The table lists the band gap, density and lattice parameter a of 16 crystals with the wurtzite structure. We calculate all values with SCAN in VASP 6.6.1.

```
crystal  band gap (eV)  density (g/cm³)   a (Å)
BN               5.687            3.505  2.5414
BeO              8.600            3.044  2.6871
VN               0.000            5.118  2.9783
ZnO              1.163            5.731  3.2327
MgO              4.203            2.875  3.2769
AuS              0.000            8.966  3.8101
SiGe             0.664            3.925  3.9055
InS              0.000            4.421  3.9402
BeTe             2.466            5.053  3.9727
GaAs             0.673            5.282  3.9933
MgS              4.185            2.086  4.0119
CdS              1.564            4.751  4.1550
YSe              0.000            4.385  4.2385
AlSb             1.268            4.202  4.3507
LiI              5.032            3.400  4.5318
HgTe             0.000            7.962  4.5802
```

We find no clear trend linking the lattice parameter a to the band gap across these crystals. The band gap separates GaAs (0.673 eV) from MgS (4.185 eV), even though their lattice parameter a nearly matches (3.9933 Å and 4.0119 Å).

The largest lattice parameter a belongs to HgTe (4.5802 Å) and the smallest lattice parameter a to BN (2.5414 Å). Averaged over the 3 crystals that contain oxygen, the lattice parameter a is 3.0656 Å. The other crystals give a mean of 3.9238 Å.